## Data brief: minimum direct gap, density and volume per atom of crystals of three elements

For each of 11 crystals of three elements, the table gives the minimum direct gap, density and volume per atom as calculated with PW91 in Quantum ESPRESSO.

```
crystal	minimum direct gap (eV)	density (g/cm³)	volume per atom (Å³)
Cd2TeSe (P-4m2)	0.35	5.4	32.90
PbTiO3 (P4mm)	2.92	7.2	13.99
SrSnO3 (cubic perovskite)	1.82	6.1	13.83
InBN2 (P3m1)	0.80	6.0	10.67
BaLiP (P-6m2)	0.74	3.8	25.39
Si6GeSn (P-42m)	0.15	3.3	22.52
LiZnSb (P6_3mc)	0.43	5.2	20.60
ZrGeO4 (Cmmm)	1.33	5.5	11.45
CaHfO3 (cubic perovskite)	4.05	6.4	13.77
Ca3SbN (Pm-3m)	0.45	3.7	22.94
LiBeSb (P6_3mc)	1.33	4.5	17.01
```

Values of minimum direct gap range from 0.15 eV for Si6GeSn to 4.05 eV for CaHfO3. On the whole, the minimum direct gap rises with the density. Cd2TeSe and BaLiP run against this: Cd2TeSe has the higher density (5.4 g/cm³ against 3.8 g/cm³), yet its minimum direct gap is smaller, 0.35 eV against 0.74 eV. The mean minimum direct gap is 2.53 eV over the 4 crystals that contain oxygen and 0.61 eV over the remainder.